Calculated band gaps of crystals of space group Pnma

Below are calculated values for 17 crystals of space group Pnma. The table gives the band gaps, computed with HSE06@PBE in GPAW 26.7.0. Relaxation of the structures was done earlier, with PBE. The mean atomic mass is not a result of the calculations. It follows from the formula.

```
crystal  band gap (eV)  mean atomic mass (u)
BaH2             3.792                    46
CaSeO3           5.612                    33
Li3AsO4          6.032                    20
PbAs2S4          1.401                    69
TlAgSe           1.111                   130
CsBaBr3          5.632                   102
BaCl2            6.444                    69
BaBr2            5.547                    99
Zn2BrN           3.070                    56
BaF2             8.948                    58
BaI2             4.401                   130
LaInO3           4.041                    60
Ba2WO5           4.502                    67
Sr2Si            0.861                    68
NbAsO5           4.406                    35
WPb2O5           3.042                    85
KNaSe            2.875                    47
```

BaF2 has the largest band gap in the table, 8.948 eV. Sr2Si has the smallest, 0.861 eV. Here the band gap and the mean atomic mass seem unrelated. Neither tracks the other in a clear way.